The following table gives net spin moment per atom, density and mean nearest-neighbour distance for 13 crystals that contain strontium. The values were obtained with PBEsol, as implemented in Quantum ESPRESSO. Mean atomic masses are obtained from the chemical formula, not from the calculations.

\begin{tabular}{lrrrrr}
\hline
crystal & structure & net moment per atom (μB) & density (g/cm³) & mean nearest-neighbour distance (Å) & mean atomic mass (u) \\
\hline
SrCaRu2O6 & Imm2 & 0.36 & 6.1 & 2.05 & 42.58 \\
SrRuO3 & Pnma & 0.38 & 6.6 & 2.07 & 47.34 \\
Sr2RuSnO6 & P4/mcc & 0.20 & 6.5 & 2.11 & 49.10 \\
Sr2NiWO6 & I4/m & 0.20 & 7.1 & 2.06 & 51.38 \\
SrMn2P2 & P-3m1 & 0.72 & 5.0 & 2.38 & 51.89 \\
Sr2ZrRuO6 & I4/m & 0.20 & 6.0 & 2.11 & 46.35 \\
BaSrRu2O6 & Pmma & 0.32 & 7.1 & 2.10 & 52.31 \\
Sr2NiWO6 & P4/mcc & 0.13 & 7.1 & 2.06 & 51.38 \\
Sr3Fe2CoO6 & P4/mmm & 0.66 & 5.8 & 2.08 & 44.12 \\
Sr4Fe4O11 & Cmmm & 0.75 & 5.7 & 2.02 & 39.47 \\
Sr2FeWSe6 & Fm-3m & 0.39 & 6.2 & 2.65 & 88.88 \\
Sr2NiWO6 & P4/mbm & 0.09 & 7.1 & 2.04 & 51.38 \\
Sr2TaFeO6 & P4/mmm & 0.37 & 6.9 & 2.09 & 50.80 \\
\hline
\end{tabular}

Of the crystals listed, Sr4Fe4O11 has the largest net spin moment per atom (0.75 μB) and Sr2NiWO6 (P4/mbm) the smallest (0.09 μB). In general, the density is lower where the net spin moment per atom is larger. The tendency fails for SrRuO3 and Sr2ZrRuO6. Although SrRuO3 has the larger net spin moment per atom, 0.38 μB against 0.20 μB, its density of 6.6 g/cm³ is higher than the 6.0 g/cm³ of Sr2ZrRuO6.

Some of these crystals exist only on paper, and calculations of this kind do not show which of them can be made.